# Calculated change in volume per atom and distance to the site's neighbours of point defects in crystals that contain nitrogen

Listed below are the change in volume per atom and distance to the site's neighbours of 12 point defects in crystals that contain nitrogen. The numbers come from calculations with PET-MAD-S 1.6 as the method and UPET as the code.

```json
[
  {"crystal": "Hf3NbN4", "crystal structure": "Pm-3m", "defect": "25% Se", "change in volume (%)": 43.607, "mean distance to neighbours (Å)": 2.96},
  {"crystal": "AlIn2AsN2", "crystal structure": "Pm", "defect": "25% Se", "change in volume (%)": 15.382, "mean distance to neighbours (Å)": 2.57},
  {"crystal": "Zr4HfTiN6", "crystal structure": "Cm", "defect": "8.33% Se", "change in volume (%)": 6.154, "mean distance to neighbours (Å)": 2.51},
  {"crystal": "MoN", "crystal structure": "P6_3mc", "defect": "S-doped, cell of 32 atoms", "change in volume (%)": 2.754, "mean distance to neighbours (Å)": 2.38},
  {"crystal": "BN", "crystal structure": "wurtzite", "defect": "Ga-doped, cell of 72 atoms", "change in volume (%)": 2.333, "mean distance to neighbours (Å)": 1.80},
  {"crystal": "HfTi3N4", "crystal structure": "Cmmm", "defect": "25% O", "change in volume (%)": 0.952, "mean distance to neighbours (Å)": 2.26},
  {"crystal": "ZrTi3Nb2N6", "crystal structure": "P4/mmm", "defect": "8.33% C", "change in volume (%)": 0.429, "mean distance to neighbours (Å)": 2.15},
  {"crystal": "W3Mo5N8", "crystal structure": "P3m1", "defect": "12.5% O", "change in volume (%)": 0.362, "mean distance to neighbours (Å)": 2.26},
  {"crystal": "GaInN2", "crystal structure": "R3m", "defect": "Cd-doped, cell of 28 atoms", "change in volume (%)": 0.301, "mean distance to neighbours (Å)": 2.19},
  {"crystal": "ZrHf2Ta3N6", "crystal structure": "P3m1", "defect": "16.7% Nb", "change in volume (%)": 0.076, "mean distance to neighbours (Å)": 2.23},
  {"crystal": "CrWN2", "crystal structure": "Pmm2", "defect": "12.5% Nb, −1.6% biaxial strain in the (001) plane", "change in volume (%)": 0.045, "mean distance to neighbours (Å)": 2.14},
  {"crystal": "Zr2Hf2TiN5", "crystal structure": "R-3m", "defect": "16.7% Ta", "change in volume (%)": -0.833, "mean distance to neighbours (Å)": 2.25}
]
```

Of all crystals in the table, Hf3NbN4 with 25% Se has the largest change in volume per atom, at 43.607 %, and Zr2Hf2TiN5 with 16.7% Ta the smallest, at -0.833 %. As a rule, where the distance to the site's neighbours is larger, the change in volume per atom is larger too. Zr2Hf2TiN5 with 16.7% Ta and Ga-doped BN go against this tendency: Zr2Hf2TiN5 with 16.7% Ta has the larger distance to the site's neighbours (2.25 Å against 1.80 Å), yet its change in volume per atom is smaller, -0.833 % against 2.333 %.